The gap between filled and empty levels and maximum shift of a host atom reported here for 11 point defects in crystals that contain titanium are calculated values. They were obtained with VASP, using PBE.

| crystal | crystal structure | defect | gap between filled and empty levels (eV) | max. shift of a host atom (Å) |
|---|---|---|---|---|
| ZrHfTi2O8 | Cmm2 | H interstitial, cell of 25 atoms | 0.0 | 0.2 |
| TiMnO3 | R3c | Mn vacancy, cell of 39 atoms | 0.2 | 0.2 |
| Ba2TiO4 | I4/mmm | Ba vacancy, cell of 34 atoms | 0.0 | 0.2 |
| SrTiO3 | cubic perovskite | Sr vacancy, cell of 34 atoms | 0.0 | 0.1 |
| Ti2SnPb3O9 | Pm | Pb vacancy (site 3 of 3), cell of 29 atoms | 0.5 | 0.6 |
| BaSrTi2O6 | P4mm | H interstitial, cell of 31 atoms | 0.0 | 0.3 |
| ZrTi2Pb3O9 | Pmm2 | Pb vacancy (site 1 of 2), cell of 29 atoms | 0.9 | 0.7 |
| ZrHf2TiO8 | Cm | Ti-on-Hf antisite (site 2 of 2), cell of 36 atoms | 2.8 | 0.1 |
| Ti5SiN8 | I-4 | Si-on-Ti antisite (site 1 of 2), cell of 28 atoms | 1.2 | 0.1 |
| ZrHfTi2Se8 | Pm | Hf-on-Ti antisite (site 2 of 2), cell of 24 atoms | 0.4 | 0.1 |
| HfTi2Si3C6 | P31m | Ti vacancy, cell of 35 atoms | 0.0 | 0.3 |

Averaged over the 4 crystals that contain zirconium, the gap between filled and empty levels is 1.0 eV. For the other crystals, the average is 0.3 eV. Within this set, the gaps between filled and empty levels and maximum shifts of a host atom show no evident correlation.